The density and lattice parameter a of crystals of space group P-3m1 that contain phosphorus from calculation

We calculated the density and lattice parameter a of 11 crystals of space group P-3m1 that contain phosphorus with PBE, using SIESTA, and collected the results in the table below. The mean atomic mass was not a result of the calculations but followed from the chemical formula.

| crystal | mean atomic mass (u) | density (g/cm³) | a (Å) |
|---|---|---|---|
| BaCd2P2 | 85 | 5.44 | 4.44 |
| SrMg2P2 | 40 | 2.77 | 4.34 |
| Mg3P2 | 27 | 2.24 | 4.19 |
| Cu3P | 55 | 7.14 | 4.06 |
| CaZn2P2 | 47 | 4.02 | 4.04 |
| Y2PTe2S | 83 | 5.49 | 3.95 |
| Nb4BPTe2 | 84 | 7.51 | 3.64 |
| Nb4BPS2 | 60 | 6.55 | 3.35 |
| HfMoP2 | 84 | 8.62 | 3.33 |
| FeMoP2 | 53 | 6.65 | 3.28 |
| ReMoP2 | 86 | 9.84 | 3.25 |

Crystals with a higher density mostly showed a smaller lattice parameter a. One deviation concerned BaCd2P2 and Mg3P2. Although BaCd2P2 had the higher density, with 5.44 g/cm³ against 2.24 g/cm³, its lattice parameter a (4.44 Å) was larger than that of Mg3P2 (4.19 Å). A second deviation was observed for Cu3P, whose density of 7.14 g/cm³ exceeded the 5.49 g/cm³ of Y2PTe2S, and whose lattice parameter a of 4.06 Å was nonetheless larger than that of Y2PTe2S (3.95 Å). The largest lattice parameter a in the table was found for BaCd2P2, at 4.44 Å, and the smallest for ReMoP2, at 3.25 Å.

Calculations with PBE generally overestimate volumes slightly, which leads to slightly low densities.